Calculations with PBE, run in VASP 6.6.1, gave the density and volume per atom of 16 crystals of space group P-4m2, which are listed in the table.

| crystal | density (g/cm³) | volume per atom (Å³) |
|---|---|---|
| Ti2C | 4.5 | 13.20 |
| Ga4SbP3 | 4.5 | 22.93 |
| ZnCd2Se3 | 5.1 | 28.83 |
| Si2GeSn | 4.1 | 24.85 |
| AlGa3Sb2 | 5.3 | 24.82 |
| In2SbAs | 5.3 | 33.14 |
| WCl2F4 | 5.5 | 14.33 |
| Si3B5 | 2.5 | 11.48 |
| Ga2SbP | 4.8 | 25.15 |
| ZrSi3O8 | 2.1 | 20.25 |
| AlIn2B2As | 5.4 | 18.07 |
| TaW2Ge3 | 12.2 | 17.37 |
| Ga2SiS | 3.7 | 22.31 |
| ErGaP2 | 4.8 | 25.64 |
| Si7P | 2.7 | 17.71 |
| Ge3Te2O | 6.2 | 21.85 |

The highest density in the table was found for TaW2Ge3 (12.2 g/cm³), the lowest density for ZrSi3O8 (2.1 g/cm³). The volume per atom did not follow the density in any clear way across these crystals. To convert the calculated structures into densities, we divided the mean atomic mass (in u) by the volume per atom (in Å³) and multiplied by 1.6605, which gave values in g/cm³. For In2SbAs and AlIn2B2As, the density was almost the same (5.3 g/cm³ and 5.4 g/cm³), while the volume per atom was clearly different (33.14 Å³ and 18.07 Å³).